The table below lists the shear modulus, lattice parameter a and longitudinal speed of sound of 13 crystals of space group Pm-3m that contain oxygen, all calculated with r2SCAN in VASP 6.6.1.

\begin{tabular}{lrrr}
\hline
crystal & shear modulus (GPa) & a (Å) & longitudinal speed of sound (km/s) \\
\hline
Na3AgO & 25 & 4.5865 & 4.65 \\
Ba3SnO & 28 & 5.4650 & 3.74 \\
Sc3InO & 66 & 4.4433 & 6.21 \\
Ba3GeO & 28 & 5.3698 & 3.85 \\
TaO & 177 & 4.2141 & 6.29 \\
Sc3GaO & 72 & 4.3471 & 6.84 \\
Mg3CdO4 & 96 & 4.3914 & 7.70 \\
Ca3PbO & 50 & 4.8532 & 4.99 \\
SrMg3O4 & 94 & 4.5680 & 8.13 \\
Sr3PbO & 39 & 5.1800 & 4.10 \\
Mg3CuO4 & 116 & 4.1924 & 8.61 \\
Mg3ZnO4 & 121 & 4.2189 & 8.68 \\
WO & 115 & 4.1276 & 5.81 \\
\hline
\end{tabular}

Of the crystals in the table, Ba3SnO has the largest lattice parameter a (5.4650 Å) and WO the smallest lattice parameter a (4.1276 Å). The shear modulus and the lattice parameter a mostly move in opposite directions here, with a higher shear modulus usually meaning a smaller lattice parameter a. An example that does not fit is TaO, whose shear modulus of 177 GPa is higher than the 115 GPa of WO, while its lattice parameter a, at 4.2141 Å, is larger than the 4.1276 Å of WO.